# The distance to the site's neighbours and change in volume per atom of point defects in crystals that contain cobalt

Calculations with SevenNet-0 in SevenNet gave the distance to the site's neighbours and change in volume per atom of 9 point defects in crystals that contain cobalt. The table below shows the results.

| crystal | crystal structure | defect | mean distance to neighbours (Å) | change in volume (%) |
|---|---|---|---|---|
| CoNiPt2Si4 | Pm | Al-doped, cell of 32 atoms | 2.66 | 1.859 |
| CoNiPt | P3m1 | Ir-doped, cell of 27 atoms | 2.64 | −0.497 |
| Fe3CoNiPd | P4mm | 8.33% Al | 2.56 | 0.945 |
| CoNiSi4 | P4/mmm | Ag-doped, cell of 24 atoms | 2.55 | 3.893 |
| FeCo3B2 | Fmm2 | Ru-doped, cell of 36 atoms | 2.53 | 1.587 |
| CoNi3Si4 | Pm | Mn-doped, +2% biaxial strain in the (100) plane, cell of 32 atoms | 2.50 | 0.320 |
| Co4NiSi10 | C2/m | Ir-doped, cell of 30 atoms | 2.48 | 2.437 |
| YCo5 | P6/mmm | 3.33% Cu | 2.46 | 0.074 |
| CoNi2PdSi4 | Pm | 12.5% Pt | 2.44 | 1.543 |

In this table, the change in volume per atom and the distance to the site's neighbours show no clear relation. The distance to the site's neighbours of Al-doped CoNiPt2Si4 is 2.66 Å. This is the largest value in the table. The distance to the site's neighbours of CoNi2PdSi4 with 12.5% Pt is the smallest, at 2.44 Å.